# Defect formation energy and maximum shift of a host atom calculated for lithium interstitials in crystals that contain nitrogen

Using VASP 6.6.1, the defect formation energy and maximum shift of a host atom of the 14 lithium interstitials in crystals that contain nitrogen collected in this table were computed with PBE.

| crystal | crystal structure | defect | defect formation energy (eV) | max. shift of a host atom (Å) |
|---|---|---|---|---|
| Al2PN | R3m | Li interstitial, +0.75% biaxial strain in the (0001) plane, cell of 29 atoms | -0.10 | 0.13 |
| AlGaAsN | P3m1 | Li interstitial, cell of 33 atoms | -0.01 | 0.16 |
| InN | wurtzite | Li interstitial, cell of 37 atoms | 0.04 | 0.13 |
| Ge3N4 | P31c | Li interstitial, cell of 29 atoms | 0.18 | 0.21 |
| Al3PN2 | Imm2 | Li interstitial, cell of 31 atoms | 0.97 | 0.27 |
| Sc4AlN5 | R-3m | Li interstitial, cell of 41 atoms | 1.96 | 0.26 |
| Sc4InN5 | C2/m | Li interstitial, cell of 31 atoms | 2.39 | 0.29 |
| Sc2AlN3 | Immm | Li interstitial, cell of 31 atoms | 2.41 | 0.34 |
| YSc5N6 | C2/m | Li interstitial, cell of 25 atoms | 2.59 | 0.23 |
| Ge2SiN4 | I-42d | Li interstitial, cell of 29 atoms | 2.66 | 0.22 |
| GaAlN2 | P3m1 | Li interstitial, cell of 37 atoms | 2.94 | 0.11 |
| LiMgN | Imm2 | Li interstitial, −2.4% biaxial strain in the (110) plane, cell of 25 atoms | 3.24 | 0.13 |
| GaAl3N4 | Cm | Li interstitial, cell of 33 atoms | 3.25 | 0.16 |
| Si2GeN4 | I-42d | Li interstitial, cell of 29 atoms | 3.29 | 0.20 |

Across the table, the maximum shift of a host atom ranges from 0.11 Å for the Li interstitial in GaAlN2 to 0.34 Å for the Li interstitial in Sc2AlN3. For these entries, knowing the maximum shift of a host atom does not allow the defect formation energy to be judged in any clear way.